For 10 nitrogen-doped crystals we calculated the distance to the site's neighbours, maximum atomic spin moment and substitution energy with PBE in the unnamed code, and the table collects the results.

```
crystal     crystal structure                                                             defect  mean distance to neighbours (Å)  max. spin moment of an atom (μB)  substitution energy (eV)
HfZnFe2O6                  R3                                          N-doped, cell of 40 atoms                            2.034                               3.5                       3.7
TaCrMoC3                 P3m1  N-doped, +1% biaxial strain in the (0001) plane, cell of 24 atoms                            2.226                               1.9                      -0.8
SrSnO3                   Imma                                          N-doped, cell of 40 atoms                            2.122                               0.6                       5.1
Ba2SrHf3O9               Cmmm                                          N-doped, cell of 30 atoms                            2.161                               0.6                       5.4
Al2O3                    R-3c                                          N-doped, cell of 40 atoms                            1.969                               0.5                       5.5
Na2TaNbO6                  R3                                          N-doped, cell of 30 atoms                            2.027                               0.5                       5.2
TiSi2O6                    C2                                          N-doped, cell of 36 atoms                            1.799                               0.5                       5.3
SiO2                   P6_322                                          N-doped, cell of 36 atoms                            1.687                               0.5                       5.4
KNbO3                    P4mm                                          N-doped, cell of 40 atoms                            1.895                               0.4                       5.3
Ti3WO8                   Cmmm                                          N-doped, cell of 24 atoms                            1.960                               0.0                       2.7
```

The maximum atomic spin moment is largest for N-doped HfZnFe2O6 (3.5 μB) and smallest for N-doped Ti3WO8 (0.0 μB). The distance to the site's neighbours and the maximum atomic spin moment mostly go up together here. Where the distance to the site's neighbours is larger, the maximum atomic spin moment is usually larger too. Not every pair fits. For N-doped Ti3WO8 the distance to the site's neighbours is 1.960 Å and for N-doped SiO2 it is 1.687 Å, so N-doped Ti3WO8 is ahead there. Its maximum atomic spin moment, however, is smaller: 0.0 μB for N-doped Ti3WO8, 0.5 μB for N-doped SiO2. The defects are neutral, and their energies are for atoms exchanged with the pure elements.